## Calculated formation energy and mean nearest-neighbour distance for crystals that contain fluorine

The table lists the formation energy and mean nearest-neighbour distance of 19 crystals that contain fluorine, calculated with PET-MAD-S 1.6 in UPET 0.3.1.

```json
[
  {"crystal": "BaMgF4", "structure": "Cmc2_1", "formation energy (eV/atom)": -4.05, "mean nearest-neighbour distance (Å)": 2.073},
  {"crystal": "AlTlF4", "structure": "I4/mcm", "formation energy (eV/atom)": -3.28, "mean nearest-neighbour distance (Å)": 1.980},
  {"crystal": "Al2InF9", "structure": "P-3m1", "formation energy (eV/atom)": -3.50, "mean nearest-neighbour distance (Å)": 1.824},
  {"crystal": "CsMgF3", "structure": "cubic perovskite", "formation energy (eV/atom)": -3.48, "mean nearest-neighbour distance (Å)": 2.269},
  {"crystal": "Cs2PtCl3F3", "structure": "Fmm2", "formation energy (eV/atom)": -1.95, "mean nearest-neighbour distance (Å)": 2.397},
  {"crystal": "KInF4", "structure": "I-4m2", "formation energy (eV/atom)": -2.78, "mean nearest-neighbour distance (Å)": 2.104},
  {"crystal": "Hg2PF", "structure": "R3m", "formation energy (eV/atom)": -0.43, "mean nearest-neighbour distance (Å)": 2.463},
  {"crystal": "Tl3GeF7", "structure": "P4/mbm", "formation energy (eV/atom)": -2.37, "mean nearest-neighbour distance (Å)": 2.174},
  {"crystal": "CuBiNF", "structure": "P3m1", "formation energy (eV/atom)": -0.25, "mean nearest-neighbour distance (Å)": 2.040},
  {"crystal": "Ca3PbF8", "structure": "Cmmm", "formation energy (eV/atom)": -3.83, "mean nearest-neighbour distance (Å)": 2.378},
  {"crystal": "CaHgF3", "structure": "R3c", "formation energy (eV/atom)": -2.82, "mean nearest-neighbour distance (Å)": 2.303},
  {"crystal": "Mg3CdF8", "structure": "Pm-3m", "formation energy (eV/atom)": -3.37, "mean nearest-neighbour distance (Å)": 2.171},
  {"crystal": "BaSrZn2N2F2", "structure": "P2_1/m", "formation energy (eV/atom)": -1.76, "mean nearest-neighbour distance (Å)": 2.272},
  {"crystal": "CdPbF4", "structure": "P4/mmm", "formation energy (eV/atom)": -2.53, "mean nearest-neighbour distance (Å)": 2.402},
  {"crystal": "Cs2PtF6", "structure": "P-3m1", "formation energy (eV/atom)": -2.42, "mean nearest-neighbour distance (Å)": 2.215},
  {"crystal": "Cs3RbLi2In2F12", "structure": "R3m", "formation energy (eV/atom)": -3.03, "mean nearest-neighbour distance (Å)": 2.251},
  {"crystal": "BaNaGaF6", "structure": "P312", "formation energy (eV/atom)": -3.42, "mean nearest-neighbour distance (Å)": 2.020},
  {"crystal": "MgZnH3F", "structure": "Amm2", "formation energy (eV/atom)": -0.83, "mean nearest-neighbour distance (Å)": 1.842},
  {"crystal": "Li2CuAgF4", "structure": "P-6m2", "formation energy (eV/atom)": -2.14, "mean nearest-neighbour distance (Å)": 2.099}
]
```

The table shows no clear relation between the mean nearest-neighbour distance and the formation energy.

Calculations of this kind do not show whether all of these crystals can be made, and some of them exist only on paper.